Survey of maximum atomic spin moments in crystals that contain oxygen

Calculations with r2SCAN in VASP 6.6.1 gave the maximum atomic spin moments of the 12 crystals that contain oxygen shown below. Unlike the other columns, the mean atomic mass requires no calculation, only the formula.

| crystal | mean atomic mass (u) | max. spin moment of an atom (μB) |
|---|---|---|
| Cd3Cu4O7 (Imm2) | 50.24 | 0.6 |
| ZnCuO2 (I-42d) | 40.23 | 0.6 |
| La4Al3FeO12 (Im-3m) | 44.22 | 0.9 |
| YScTi2O6 (P3m1) | 32.56 | 1.0 |
| VO2 (Pbcn) | 27.65 | 1.1 |
| Ru3O4 (Fd-3m) | 52.46 | 1.4 |
| ZrRuPb2O6 (P4/mmm) | 70.27 | 1.6 |
| Y2Ru2O7 (Fd-3m) | 44.72 | 1.6 |
| FePbO2 (Cmcm) | 73.76 | 2.6 |
| MgCr2O4 (I4_1/amd) | 27.47 | 2.8 |
| Y3MnO6 (P-62m) | 41.77 | 3.7 |
| LaAl2FeO6 (Fm-3m) | 34.47 | 3.9 |

Within this set, the maximum atomic spin moment does not follow the mean atomic mass in any recognizable way.